Table of Fermi velocity and density of states near the Fermi level for elemental crystals

Below are 8 elemental crystals with their Fermi velocity and density of states near the Fermi level. Each value was calculated in Elk 10.4.9 with PBE+SOC. Structure relaxation was done with PBE prior to the calculations listed here.

| crystal | mean Fermi velocity (×10⁵ m/s) | DOS within 0.2 eV of the Fermi level (states/eV per atom) |
|---|---|---|
| Nb (bcc) | 5.462 | 1.559 |
| Ta (bcc) | 5.739 | 1.404 |
| Ta (hcp) | 4.552 | 1.339 |
| Ti (hcp) | 2.724 | 1.083 |
| Te (Pm-3m) | 14.274 | 0.579 |
| Se (Pm-3m) | 15.226 | 0.506 |
| W (bcc) | 7.721 | 0.431 |
| Al (hcp) | 15.065 | 0.408 |

The table shows a trend. Where the density of states near the Fermi level is higher, the Fermi velocity is mostly lower. The trend does not hold for Nb and Ti. Density of states near the Fermi level: 1.559 states/eV per atom for Nb, 1.083 states/eV per atom for Ti. Fermi velocity: 5.462 ×10⁵ m/s for Nb, 2.724 ×10⁵ m/s for Ti. So Nb has the higher density of states near the Fermi level, but its Fermi velocity is higher. The density of states near the Fermi level is highest for Nb and lowest for Al. The values are 1.559 states/eV per atom and 0.408 states/eV per atom.